**Table of density and mean nearest-neighbour distance for crystals that contain zirconium**

Using Quantum ESPRESSO 7.5 with PBEsol+U, we calculated the density and mean nearest-neighbour distance of 9 crystals that contain zirconium. Here are the numbers. The mean atomic mass needs no calculation of this kind, since the formula fixes it.

```json
[
  {"crystal": "ZrSiO4", "structure": "F-43m", "density (g/cm³)": 2.181, "mean nearest-neighbour distance (Å)": 1.6775, "mean atomic mass (u)": 30.6},
  {"crystal": "ZrSiO4", "structure": "Cmmm", "density (g/cm³)": 4.939, "mean nearest-neighbour distance (Å)": 1.8515, "mean atomic mass (u)": 30.6},
  {"crystal": "Zr3SiO8", "structure": "P-43m", "density (g/cm³)": 5.697, "mean nearest-neighbour distance (Å)": 1.9000, "mean atomic mass (u)": 35.8},
  {"crystal": "ZrTiO4", "structure": "I-4m2", "density (g/cm³)": 4.381, "mean nearest-neighbour distance (Å)": 1.9838, "mean atomic mass (u)": 33.8},
  {"crystal": "ZrTiO4", "structure": "Cmmm", "density (g/cm³)": 4.849, "mean nearest-neighbour distance (Å)": 1.9930, "mean atomic mass (u)": 33.8},
  {"crystal": "Zr3TiO8", "structure": "P-43m", "density (g/cm³)": 5.793, "mean nearest-neighbour distance (Å)": 1.9974, "mean atomic mass (u)": 37.5},
  {"crystal": "ZrTiPb2O6", "structure": "P4mm", "density (g/cm³)": 8.037, "mean nearest-neighbour distance (Å)": 2.0715, "mean atomic mass (u)": 64.9},
  {"crystal": "ZrO2", "structure": "P4_2/nmc", "density (g/cm³)": 6.151, "mean nearest-neighbour distance (Å)": 2.0736, "mean atomic mass (u)": 41.1},
  {"crystal": "Zr3HfO8", "structure": "P-43m", "density (g/cm³)": 7.355, "mean nearest-neighbour distance (Å)": 2.0790, "mean atomic mass (u)": 48.3}
]
```

Crystals with a higher mean atomic mass tend to have a higher density as well, though not in every case. For ZrTiO4 (I-4m2) against ZrSiO4 (Cmmm) it works the other way: the higher mean atomic mass belongs to ZrTiO4 (I-4m2) (33.8 u against 30.6 u), but the density of ZrTiO4 (I-4m2) is lower (4.381 g/cm³ against 4.939 g/cm³). Although the atoms in ZrTiO4 (I-4m2) are heavier than those in ZrSiO4 (Cmmm), ZrTiO4 (I-4m2) is less dense, because each atom occupies more volume: 12.83 Å³ compared with 10.27 Å³. On average, the density is 4.272 g/cm³ for the 3 crystals that contain silicon and 6.094 g/cm³ for all others.